### Carbon-doped crystals: change in volume per atom, distance to the site's neighbours and maximum gap near the Fermi level

For 7 carbon-doped crystals, we worked out the change in volume per atom, distance to the site's neighbours and maximum gap near the Fermi level. The method was GFN1-xTB, and the program was tblite. The table shows the values.

```
crystal   crystal structure                                                            defect  change in volume (%)  mean distance to neighbours (Å)  max. gap near the Fermi level (eV)
BN              zinc blende                                         C-doped, cell of 54 atoms                  0.52                           1.5750                                 9.5
B2PN                    R3m                                         C-doped, cell of 28 atoms                 -5.26                           1.6232                                 2.1
Si5PbN8                R-3m                                         C-doped, cell of 28 atoms                  0.99                           1.9916                                 1.5
Si                     R-3m  C-doped, +1% biaxial strain in the (111) plane, cell of 32 atoms                 -2.10                           2.0532                                 0.3
Si4Ge5Sn                 Cm                                         C-doped, cell of 30 atoms                 -4.96                           2.0730                                 0.3
Si2Ge                 P-3m1                                         C-doped, cell of 24 atoms                 -4.93                           2.1250                                 0.2
SiGe                   P3m1                                         C-doped, cell of 54 atoms                 -2.17                           2.1492                                 0.3
```

The distance to the site's neighbours and the maximum gap near the Fermi level tend to move in opposite directions. A crystal with a larger distance to the site's neighbours usually has a smaller maximum gap near the Fermi level. The trend does not hold for C-doped SiGe and C-doped Si2Ge. C-doped SiGe has a distance to the site's neighbours of 2.1492 Å and C-doped Si2Ge one of 2.1250 Å. Still, the maximum gap near the Fermi level of C-doped SiGe is larger: 0.3 eV against 0.2 eV. Taking only the 3 crystals that contain nitrogen, the mean maximum gap near the Fermi level is 4.4 eV. Taking all the others, it is 0.3 eV.